# Electron affinity, ionisation energy and band gap of films that contain selenium from calculation

For 21 films that contain selenium, the electron affinity, ionisation energy and band gap given below were calculated with PBE0@PBE using GPAW 26.7.0. The geometries come from an earlier relaxation with PBEsol.

| crystal | crystal structure | film | electron affinity (eV) | ionisation energy (eV) | band gap (eV) |
|---|---|---|---|---|---|
| Pb3Te2Se(10-10) | P-3m1 | 15.5 Å | 3.59 | 5.14 | 1.55 |
| LiAsSe2(010) | Cc | 13.5 Å | 4.09 | 5.81 | 1.73 |
| Pb2SeS(110) | P2/m | 11.0 Å | 3.64 | 5.51 | 1.87 |
| SnPbSeS(11-20) | R3m | 8.4 Å | 3.04 | 5.07 | 2.03 |
| Pb3TeSe2(110) | I4/mmm | 6.2 Å | 2.84 | 4.90 | 2.06 |
| Pb3SeS2(110) | I4/mmm | 11.9 Å | 2.82 | 4.99 | 2.17 |
| Na3SbSe4(001) | I-43m | 18.5 Å | 3.95 | 6.63 | 2.68 |
| ZnSe2(110) | Pa-3 | 4.4 Å | 3.56 | 6.27 | 2.71 |
| GaAgSe2(110) | I-42d | 6.3 Å | 3.88 | 6.81 | 2.93 |
| CdSe(110) | zinc blende | 6.5 Å | 3.53 | 6.56 | 3.03 |
| Zn2TeSe(110) | – | 8 Å, Te at the surface | 2.70 | 5.97 | 3.28 |
| ZnCdSe2(010) | Cm | 6.2 Å | 3.28 | 6.80 | 3.52 |
| ZnCdSeS(11-20) | R3m | 6.1 Å | 3.31 | 6.84 | 3.53 |
| Cd2TeSe(11-20) | P3m1 | 4.4 Å | 2.93 | 6.59 | 3.65 |
| Cd2SeS(11-20) | P3m1 | 4.2 Å | 3.15 | 7.01 | 3.86 |
| Zn2Cd2TeSe3(010) | Cm | 4.2 Å | 2.83 | 6.79 | 3.97 |
| MgZnSe2(11-20) | P3m1 | 8.2 Å | 3.00 | 7.11 | 4.11 |
| ZnSe(11-20) | wurtzite | 4.0 Å | 2.62 | 7.12 | 4.49 |
| MgZn2SeS2(11-20) | P3m1 | 3.9 Å | 2.65 | 7.27 | 4.62 |
| Li2Se(111) | antifluorite | 13.7 Å | 0.81 | 5.55 | 4.73 |
| Zn4SeS3(010) | Cm | 3.8 Å | 2.49 | 7.40 | 4.91 |

LiAsSe2(010) has the largest electron affinity in the table, 4.09 eV, and Li2Se(111) the smallest, 0.81 eV. A larger band gap tends to go with a smaller electron affinity in this table. For ZnCdSeS(11-20) and Pb3SeS2(110), the band gap is 3.53 eV and 2.17 eV, and the electron affinity is 3.31 eV and 2.82 eV. Here the crystal with the larger band gap has the larger electron affinity, against the tendency.